**Results for crystals that contain lutetium: density of states near the Fermi level and mean nearest-neighbour distance**

Below, the density of states near the Fermi level and mean nearest-neighbour distance are listed for 12 crystals that contain lutetium. These values were obtained from calculations with PBEsol in SIESTA.

| crystal | structure | DOS within 0.2 eV of the Fermi level (states/eV per atom) | mean nearest-neighbour distance (Å) |
|---|---|---|---|
| LuAl2InO6 | P4/mmm | 0.10 | 1.987 |
| LuTiSeO6 | P312 | 0.49 | 1.989 |
| Lu2CuO4 | I4/mmm | 0.10 | 2.070 |
| LuN | rock salt | 0.05 | 2.352 |
| LuGa5Co | P4/mmm | 0.27 | 2.567 |
| LuAuSn | half-Heusler | 0.07 | 2.841 |
| LuYAg6 | R-3m | 0.55 | 2.900 |
| LuYAl6 | P4/mmm | 0.33 | 2.936 |
| LuAu2 | I4/mmm | 0.31 | 2.937 |
| LuBr2 | fluorite | 0.85 | 2.938 |
| Lu2MgTa | Heusler | 1.98 | 3.063 |
| BaLu2Hf | P-6m2 | 1.03 | 3.231 |

- The density of states near the Fermi level ranges from 0.05 states/eV per atom for LuN to 1.98 states/eV per atom for Lu2MgTa.
- A tendency can be seen for the density of states near the Fermi level to be higher where the mean nearest-neighbour distance is larger.
- An exception is seen with LuAuSn and LuTiSeO6: LuAuSn has the larger mean nearest-neighbour distance (2.841 Å against 1.989 Å), yet its density of states near the Fermi level (0.07 states/eV per atom) is lower than that of LuTiSeO6 (0.49 states/eV per atom).